The table lists the minimum direct gaps of 7 crystals that contain barium, calculated with PW91 in Quantum ESPRESSO 7.5. The structures used here are those relaxed with PBEsol. Unlike the other columns, the mean atomic mass comes from the formula alone.

| crystal | mean atomic mass (u) | minimum direct gap (eV) |
|---|---|---|
| Ba2HfTiO6 (Amm2) | 59.7 | 3.134 |
| Ba2TiSnO6 (P4/mmm) | 53.7 | 2.979 |
| BaSrTi2O6 (Cm) | 41.7 | 2.353 |
| Ba2ZrTiO6 (Fm-3m) | 51.0 | 2.409 |
| BaHfAl2O6 (P4/mmm) | 46.6 | 2.670 |
| Ba3ZrTi2O9 (Cmm2) | 49.5 | 2.485 |
| Ba2NbBiO6 (Pmm2) | 67.3 | 2.297 |

Across these crystals, minimum direct gap and mean atomic mass vary without a clear connection. Ba2HfTiO6 has the largest minimum direct gap in the table (3.134 eV), Ba2NbBiO6 the smallest minimum direct gap (2.297 eV).